# Comparing transverse speed of sound, Young's modulus and Poisson's ratio across crystals that contain phosphorus

This table lists the transverse speed of sound, Young's modulus and Poisson's ratio of 9 crystals that contain phosphorus. The values were calculated with MACE-MPA-0 in MACE 0.3.16.

\begin{tabular}{lrrr}
\hline
crystal & transverse speed of sound (km/s) & Young's modulus (GPa) & Poisson's ratio \\
\hline
CsMg4As2P (P4/mmm) & 2.098 & 34.2 & 0.228 \\
Na3P (ReO3 type) & 2.781 & 19.8 & 0.262 \\
GaInP2 (P-4m2) & 2.901 & 93.5 & 0.291 \\
Al4As2PN (Cm) & 3.049 & 83.5 & 0.344 \\
TaNb2P3 (P-3m1) & 3.121 & 210.0 & 0.278 \\
Ta6As5P (P-62m) & 3.123 & 301.1 & 0.270 \\
Al6As3PN2 (P31m) & 3.167 & 94.0 & 0.335 \\
AlGa2P3 (P3m1) & 3.484 & 107.7 & 0.289 \\
AlGaPN (Cm) & 3.496 & 122.1 & 0.305 \\
\hline
\end{tabular}

The highest Young's modulus in the table belongs to Ta6As5P (301.1 GPa). The lowest Young's modulus belongs to Na3P (19.8 GPa). Most crystals with a higher Young's modulus also show a higher transverse speed of sound. This does not have to hold for every pair. The trend does not hold for TaNb2P3 and Al6As3PN2. TaNb2P3 has a Young's modulus of 210.0 GPa, while Al6As3PN2 has 94.0 GPa. However, TaNb2P3 has a transverse speed of sound of 3.121 km/s, which is lower than the 3.167 km/s of Al6As3PN2. Some of these crystals exist only on paper. Calculations like ours cannot show whether all of them can be made.